The following table lists 16 crystals of space group Imm2 that contain phosphorus together with their band gaps, values that were obtained from PBE calculations carried out in Quantum ESPRESSO 7.5. The geometries were not relaxed anew here, but taken from an earlier relaxation with PBEsol. The mean atomic mass requires no calculation, since it is fixed by the chemical formula alone.

```
crystal,mean atomic mass (u),band gap (eV)
CsInP2S6,50,1.340
TaNb5As2P4,77,0.000
Al2InP3,44,1.549
Sc2Al2GaP5,37,1.162
Ga5As3P2,64,0.987
In3SbP2,88,0.000
Ga2InP3,58,1.287
GaIn2P3,65,0.880
TaNbAsP,95,0.000
Al3GaInP5,42,1.416
Al5B2P7,27,0.869
CsTlP2S6,59,1.683
Nb2AsP,73,0.000
CsAgP2S6,50,0.908
Ga2In3As3P2,77,0.161
AlIn2SbP2,73,0.338
```

Broadly speaking, the mean atomic mass falls as the band gap rises in this set, so that crystals with a larger band gap mostly show a lower mean atomic mass. CsTlP2S6 runs against this tendency: its band gap of 1.683 eV is larger than that of Al5B2P7 (0.869 eV), yet its mean atomic mass, 59 u, is higher than the 27 u found for Al5B2P7. A close match in band gap does not guarantee a similar mean atomic mass: GaIn2P3 and Al5B2P7, with 0.880 eV and 0.869 eV, have a mean atomic mass of 65 u and 27 u respectively.

The band gaps obtained with PBE should be read with the understanding that this method usually underestimates them relative to measurement.